## Table of outward shift of the neighbours and maximum shift of a host atom for point defects in crystals that contain tin

Here we collect 16 point defects in crystals that contain tin. For each, the outward shift of the neighbours and maximum shift of a host atom were calculated with PBEsol, using the unnamed plane-wave code.

| crystal | crystal structure | defect | mean outward shift of neighbours (Å) | max. shift of a host atom (Å) |
|---|---|---|---|---|
| Mg2SnS3 | Immm | Sn vacancy, cell of 29 atoms | 0.036 | 0.15 |
| SiGe2SnO8 | P1 | Si-on-Ge antisite (site 1 of 2), cell of 36 atoms | −0.126 | 0.17 |
| Si8Ge5Sn | R3m | Sn-on-Ge antisite (site 1 of 5), cell of 42 atoms | 0.137 | 0.14 |
| Ge4Sn | C2/m | Sn-on-Ge antisite (site 2 of 4), cell of 30 atoms | 0.133 | 0.14 |
| TiSnPb2O6 | P4mm | Sn-on-Ti antisite, cell of 40 atoms | 0.093 | 0.14 |
| SnPbSe2 | Cm | Sn vacancy (site 1 of 3), cell of 23 atoms | 0.084 | 0.19 |
| Ba2TiSnO6 | Fm-3m | Ba vacancy, cell of 29 atoms | 0.046 | 0.09 |
| SnPb5Se2S4 | Cmmm | S-on-Pb antisite (site 3 of 3), cell of 24 atoms | 0.085 | 0.21 |
| GeSnO4 | Cmmm | Sn-on-Ge antisite, cell of 24 atoms | 0.108 | 0.13 |
| SiGe3Sn2N8 | Cm | N vacancy (site 3 of 6), cell of 27 atoms | 0.057 | 0.23 |
| TaSn2 | I4/mcm | Ta vacancy, cell of 23 atoms | −0.013 | 0.06 |
| SiGe2Sn | P-4m2 | Sn-on-Ge antisite, cell of 32 atoms | 0.133 | 0.13 |
| Si2Ge3Sn | P3m1 | Si vacancy (site 2 of 4), cell of 47 atoms | −0.554 | 1.99 |
| TaSn2SeS5 | – | Sn-on-S antisite (site 3 of 3), sheet, cell of 36 atoms | 0.662 | 1.15 |
| Ba2ZrSnO6 | P4/mmm | Ba vacancy, cell of 29 atoms | 0.102 | 0.14 |
| SrSnS3 | Pnma | Sn-on-S antisite (next to 1 Sn), cell of 40 atoms | −0.155 | 0.37 |

The Si vacancy in Si2Ge3Sn has the largest maximum shift of a host atom of the table, 1.99 Å. At the other end is the Ta vacancy in TaSn2, with 0.06 Å. Knowing the maximum shift of a host atom of a crystal here tells us little about its outward shift of the neighbours.